For 9 films with (11-20) faces, minimum direct gap and electron affinity were computed. The method was LDA, and the program was CP2K. The table shows the results. Before these calculations, the structures had been relaxed with PBEsol.

| crystal | crystal structure | film | minimum direct gap (eV) | electron affinity (eV) |
|---|---|---|---|---|
| CdHg4Te5(11-20) | R3m | 4.6 Å | 1.606 | 3.6 |
| GaInSb2(11-20) | P3m1 | 4.5 Å | 1.250 | 3.9 |
| NaSbTe2(11-20) | R-3m | 10.9 Å | 0.482 | 4.3 |
| Zn4CdSe5(11-20) | R3m | 8.1 Å | 1.682 | 4.1 |
| AlGa3As3P(11-20) | R3m | 9.9 Å | 1.065 | 4.4 |
| GaInN2(11-20) | P3m1 | 5.0 Å | 0.576 | 5.1 |
| VGaC2(11-20) | R3m | 9.9 Å | 0.682 | 4.2 |
| SiGe3(11-20) | P3m1 | 11.9 Å, H-capped | 1.100 | 3.2 |
| AlGa2As2P(11-20) | P3m1 | 5.9 Å | 0.489 | 5.1 |

A larger minimum direct gap mostly goes with a smaller electron affinity. Zn4CdSe5(11-20) does not follow this. Its minimum direct gap is larger than that of SiGe3(11-20), 1.682 eV against 1.100 eV. Yet its electron affinity is larger: 4.1 eV against 3.2 eV. Of the crystals in the table, 5 contain gallium. Mean minimum direct gap of this group: 0.812 eV. Mean minimum direct gap of the others: 1.218 eV.